# The shear modulus and mean nearest-neighbour distance of crystals that contain tin

For this report, the shear modulus and mean nearest-neighbour distance of 8 crystals that contain tin were calculated with PBEsol using CP2K, and the results are collected in the following table.

| crystal | structure | shear modulus (GPa) | mean nearest-neighbour distance (Å) |
|---|---|---|---|
| AuSn | P4/mmm | 8.5 | 3.0509 |
| AuSn | R-3m | 14.8 | 2.8651 |
| SnSO | P2_13 | 16.4 | 2.3377 |
| SiSn3 | Fmm2 | 19.9 | 2.6606 |
| GeSn | Pmma | 24.6 | 2.6380 |
| SiSn | Imm2 | 28.0 | 2.5002 |
| SrSnO3 | cubic perovskite | 89.5 | 2.2278 |
| Si3SnC4 | P-43m | 147.9 | 1.9486 |

Crystals with a larger mean nearest-neighbour distance tend to have a lower shear modulus, although this is a general tendency and not a strict rule. When GeSn and SnSO are compared, the tendency is reversed: GeSn has the larger mean nearest-neighbour distance, 2.6380 Å against 2.3377 Å, yet its shear modulus is higher, 24.6 GPa against 16.4 GPa.